Calculated ionisation energy, electron affinity and band gap of films with (11-20) faces

Below we give the ionisation energy, electron affinity and band gap for 7 films with (11-20) faces, as calculated with PBE+D3 in CP2K 2026.2. All calculations use structures that we first relax with r2SCAN.

| crystal | crystal structure | film | ionisation energy (eV) | electron affinity (eV) | band gap (eV) |
|---|---|---|---|---|---|
| KHgAs(11-20) | P6_3/mmc | 4.5 Å | 2.656 | 1.633 | 1.02 |
| SrZn2N2(11-20) | P-3m1 | 3.6 Å | 3.091 | 2.625 | 0.47 |
| Si2GeSn(11-20) | R3m | 8.3 Å, H-capped | 4.623 | 3.282 | 1.34 |
| MgZnO2(11-20) | R-3m | 7.5 Å | 4.796 | 4.059 | 0.74 |
| Al2InSb3(11-20) | P3m1 | 8.9 Å | 4.798 | 3.953 | 0.84 |
| AlSb(11-20) | wurtzite | 6.5 Å | 5.046 | 4.407 | 0.64 |
| ZnHgTeSe(11-20) | R3m | 4.3 Å | 5.373 | 3.748 | 1.62 |

The largest electron affinity belongs to AlSb(11-20) (4.407 eV) and the smallest electron affinity to KHgAs(11-20) (1.633 eV). A higher ionisation energy mostly goes with a larger electron affinity in this set. Compared with MgZnO2(11-20), ZnHgTeSe(11-20) has a higher ionisation energy (5.373 eV against 4.796 eV), yet a smaller electron affinity (3.748 eV against 4.059 eV), contrary to the trend.